**Exercise: density, Debye temperature, elastic constant C12 and elastic constant C44 for crystals that contain rubidium**

The table lists the density, Debye temperature, elastic constant C12 and elastic constant C44 of 7 crystals that contain rubidium. All values were calculated with PET-MAD-S 1.6 in UPET.

```
crystal    structure  density (g/cm³)  elastic Debye temperature (K)  C12 (GPa)  C44 (GPa)
RbSr2AsI2      P-6m2            4.142                          150.3         20         14
CsRbZrF6        P3m1            4.232                          223.6         21         14
Rb5CuSe3       P-62m            3.352                          131.6         16          4
RbKZrF6        P-3m1            3.695                          272.5         21         16
RbSnAs        P6_3mc            4.614                          187.6         18         17
Rb4HCl3       P4/mmm            2.683                          187.7         15          6
Rb2AgSbI6     P4/mmm            4.434                          120.5         11          4
```

The Debye temperature and the elastic constant C12 mostly rise together. A crystal with a higher Debye temperature usually has a higher elastic constant C12. Not every pair follows the trend. Take Rb4HCl3 and RbSr2AsI2, with a Debye temperature of 187.7 K and 150.3 K. The elastic constant C12 values are 15 GPa and 20 GPa. So the elastic constant C12 of Rb4HCl3 is lower, against the trend.